Here we look at 15 crystals of space group Pmm2 that contain sulfur. For each one the table gives lattice parameter c and lattice parameter b, calculated with rev-vdW-DF2 using Quantum ESPRESSO 7.5.

```
crystal    c (Å)   b (Å)
Sn4Se3S     4.25  11.957
Pb4Se3S     4.33  12.263
V2ReWS8     5.45  12.103
ReMo3S8     5.49  12.336
ReWMo2S8    5.49  12.354
VWMo2S8     5.50  12.164
ReW2MoS8    5.50  12.391
NbReW2S8    5.51  12.406
NbReWMoS8   5.56  11.958
NbW2MoS8    5.57  12.216
Nb2ReMoS8   5.62  11.981
Nb2WMoS8    5.63  12.003
Ti2ReWS8    5.63  12.146
Nb3MoS8     5.71  12.193
VMo3Te6S2   5.97  13.805
```

Put the lattice parameter c column next to the lattice parameter b column and no pattern appears. In this set there is no clear link between them. VMo3Te6S2 has the largest lattice parameter c in the table, 5.97 Å. At the other end, Sn4Se3S has the smallest lattice parameter c, 4.25 Å.